A table of lattice parameter b and mean nearest-neighbour distance for crystals of space group P2_12_12_1

Let me start with what is in the table: 6 crystals of space group P2_12_12_1 and their lattice parameter b and mean nearest-neighbour distance, each value from a GPAW calculation with PBEsol.

| crystal | b (Å) | mean nearest-neighbour distance (Å) |
|---|---|---|
| NaAs | 6.189 | 2.706 |
| LuAgSe2 | 6.602 | 2.682 |
| PbF2 | 5.170 | 2.311 |
| PdSeS | 5.719 | 2.280 |
| SnF2 | 5.065 | 2.107 |
| GeF2 | 4.917 | 1.896 |

On the whole, lattice parameter b and mean nearest-neighbour distance go up together, in the sense that crystals whose lattice parameter b is larger mostly have a larger mean nearest-neighbour distance. One exception is LuAgSe2 against NaAs: LuAgSe2 has the larger lattice parameter b (6.602 Å against 6.189 Å), yet its mean nearest-neighbour distance is smaller, 2.682 Å against 2.706 Å. Look at this series, where one element moves down its group and nothing else changes: GeF2 1.896 Å, SnF2 2.107 Å, PbF2 2.311 Å. The mean nearest-neighbour distance goes up every time. Of all the crystals here, NaAs gives the largest mean nearest-neighbour distance, 2.706 Å, and GeF2 the smallest mean nearest-neighbour distance, 1.896 Å.